Table of formation energy, band gap and mean nearest-neighbour distance for crystals of three elements

Calculated formation energy, band gap and mean nearest-neighbour distance of 13 crystals of three elements. Method HSE06, program unnamed. The mean atomic mass is not calculated but taken from the formula.

| crystal | structure | formation energy (eV/atom) | band gap (eV) | mean nearest-neighbour distance (Å) | mean atomic mass (u) |
|---|---|---|---|---|---|
| Ti3Co2Cu | P4/mmm | -0.0340 | 0.0 | 2.57 | 54 |
| In2Ni6C | Fm-3m | -0.1175 | 0.0 | 2.05 | 66 |
| Ti3Zn2W | P4/mmm | -0.1285 | 0.0 | 2.72 | 76 |
| SrAgGe3 | I4mm | -0.2542 | 0.0 | 2.79 | 83 |
| SrCuGe3 | I4mm | -0.3088 | 0.0 | 2.66 | 74 |
| Ga4SbP3 | P-43m | -0.3877 | 1.1 | 2.42 | 62 |
| Ge3Se5O | P1 | -0.4041 | 1.9 | 2.17 | 70 |
| Al2HgTe4 | P-42m | -0.5006 | 1.5 | 2.67 | 109 |
| Pb7Se2S5 | C2/m | -0.5761 | 0.8 | 2.99 | 126 |
| MgCN2 | P6_3/mmc | -0.6416 | 5.0 | 1.47 | 16 |
| Zr3MoSi2 | Fmm2 | -0.6961 | 0.0 | 2.68 | 71 |
| LuSbO4 | I4_1/a | -2.3770 | 4.3 | 1.95 | 60 |
| ZrNiO3 | R-3 | -2.6430 | 4.7 | 2.04 | 40 |

Crystals that contain oxygen (3 of them) average 3.6 eV in band gap, against 0.8 eV for the others. Mostly, a crystal with a higher formation energy has a smaller band gap. For Ga4SbP3 the formation energy is higher than for Zr3MoSi2 (-0.3877 eV/atom, -0.6961 eV/atom), but the band gap is larger (1.1 eV, 0.0 eV).